**Films that contain antimony and their surface energy, mean nearest-neighbour distance and work function**

In this section I turn to 10 films that contain antimony. Their surface energy, mean nearest-neighbour distance and work function, as listed below, come from calculations with LDA that I carried out in SIESTA.

| crystal | crystal structure | film | surface energy (J/m²) | mean nearest-neighbour distance (Å) | work function (eV) |
|---|---|---|---|---|---|
| GeSb2Te4(10-11) | R-3m | 7.3 Å | 0.5 | 2.8386 | 4.8 |
| GeSnSb2(110) | I-42d | 11.5 Å | 0.5 | 2.8194 | 4.3 |
| MnPtSb(110) | half-Heusler | 8.8 Å | 1.4 | 2.5724 | 4.6 |
| SbO2(001) | C2/c | 11.7 Å | 1.8 | 2.0360 | 6.5 |
| InSb(100) | I-4m2 | 17.4 Å | 0.6 | 2.9571 | 4.3 |
| TiGaSb(100) | Fdd2 | 6.6 Å | 1.5 | 2.6498 | 4.2 |
| NiSb(10-10) | NiAs type | 3.4 Å | 1.3 | 2.5165 | 4.9 |
| OsSb2(100) | Pnnm | 6.0 Å | 2.3 | 2.5505 | 4.7 |
| MnNiSb(110) | half-Heusler | 4.1 Å | 1.7 | 2.3660 | 4.4 |
| ScSb(110) | rock salt | 10.2 Å | 1.3 | 2.8380 | 4.3 |

I find that surface energy and mean nearest-neighbour distance tend to move in opposite directions: where the surface energy is higher, the mean nearest-neighbour distance is usually smaller. A counterexample: TiGaSb(100) (surface energy 1.5 J/m², mean nearest-neighbour distance 2.6498 Å) and NiSb(10-10) (surface energy 1.3 J/m², mean nearest-neighbour distance 2.5165 Å). The surface energy of TiGaSb(100) is higher, yet its mean nearest-neighbour distance is larger.